### Calculated lattice parameter a, shear modulus and minimum optical phonon frequency for crystals with the Heusler structure that contain cobalt

We calculated the lattice parameter a, shear modulus and minimum optical phonon frequency of 16 crystals with the Heusler structure that contain cobalt with PET-OMat-S, using UPET. The results are listed below.

| crystal | a (Å) | shear modulus (GPa) | min. optical phonon at Γ (cm⁻¹) |
|---|---|---|---|
| FeCo2Si | 5.62 | 66.0 | 210.8 |
| CrCo2Si | 5.64 | 81.4 | 230.6 |
| Al2CoNi | 5.75 | 65.5 | 190.3 |
| Al2CoCu | 5.83 | 61.3 | 151.2 |
| Cr2GaCo | 5.87 | 51.3 | 160.1 |
| Al2CoRu | 5.87 | 107.5 | 209.3 |
| AlCo2Mo | 5.88 | 43.9 | 185.2 |
| Ga2CoCu | 5.89 | 29.0 | 121.4 |
| AlCo2Ag | 5.93 | 40.0 | 166.6 |
| TiCo2Mo | 6.00 | 38.9 | 166.7 |
| TaCo2Ag | 6.03 | 54.7 | 150.4 |
| NbCo2Ag | 6.05 | 50.0 | 177.6 |
| Al2CoAg | 6.07 | 39.7 | 123.3 |
| TiCo2Hg | 6.07 | 40.9 | 171.7 |
| Co2AgSn | 6.14 | 46.6 | 153.6 |
| In2CoCu | 6.36 | 26.2 | 96.1 |

Compared pair by pair, the crystal whose lattice parameter a is larger usually has the lower shear modulus. Co2AgSn and Ga2CoCu go against this tendency. Co2AgSn has the larger lattice parameter a (6.14 Å against 5.89 Å), yet its shear modulus is higher: 46.6 GPa against 29.0 GPa. Down the group, the shear modulus falls without a break: Al2CoCu 61.3 GPa, Ga2CoCu 29.0 GPa, In2CoCu 26.2 GPa. Al2CoRu and AlCo2Mo share almost the same lattice parameter a (5.87 Å and 5.88 Å). The shear modulus still differs clearly, 107.5 GPa for Al2CoRu against 43.9 GPa for AlCo2Mo. Al2CoRu has the highest shear modulus in the table, 107.5 GPa, and In2CoCu has the lowest shear modulus, 26.2 GPa.